# Minimum optical phonon frequency, elastic constant C12 and Debye temperature of crystals of space group Pm-3m

Here we collect the minimum optical phonon frequency, elastic constant C12 and Debye temperature of 19 crystals of space group Pm-3m. Every value was calculated with SevenNet-l3i5, using SevenNet.

```
crystal,min. optical phonon at Γ (cm⁻¹),C12 (GPa),elastic Debye temperature (K)
Ti4C3N,213.3,125,884.05
Ti3InN4,135.4,184,659.04
Zr3InN4,122.5,149,520.51
ZrHf3N4,117.3,141,461.40
AlFe3C,116.2,109,542.73
VCo3N,105.2,180,440.80
Ta3AlC,84.2,143,327.33
Al3NiN,83.1,178,566.71
Sc3CuO,58.0,56,406.08
YB6,49.4,77,565.92
La3InO,29.6,51,181.04
La3SnO,15.1,49,173.96
W3SnC,-50.2,173,261.31
GaW3C,-55.9,172,252.78
CeIr3B,-122.8,142,210.77
VFe3N,-123.7,115,410.60
VNi3N,-123.7,206,364.43
V4CN3,-140.3,195,543.50
Cr3InN4,-256.1,134,560.03
```

Looking down the elastic constant C12 column, the largest value belongs to VNi3N (206 GPa) and the smallest to La3SnO (49 GPa). In this table, the Debye temperature and the elastic constant C12 show no clear relation to each other. AlFe3C and V4CN3 have nearly the same Debye temperature (542.73 K and 543.50 K), but their elastic constant C12 differs clearly (109 GPa against 195 GPa). If we split the table, the 3 crystals that contain oxygen come to a mean elastic constant C12 of 52 GPa, against 151 GPa for all others.

Negative values in the phonon table are how imaginary frequencies are written here. When one appears, the structure is not stable in the form shown.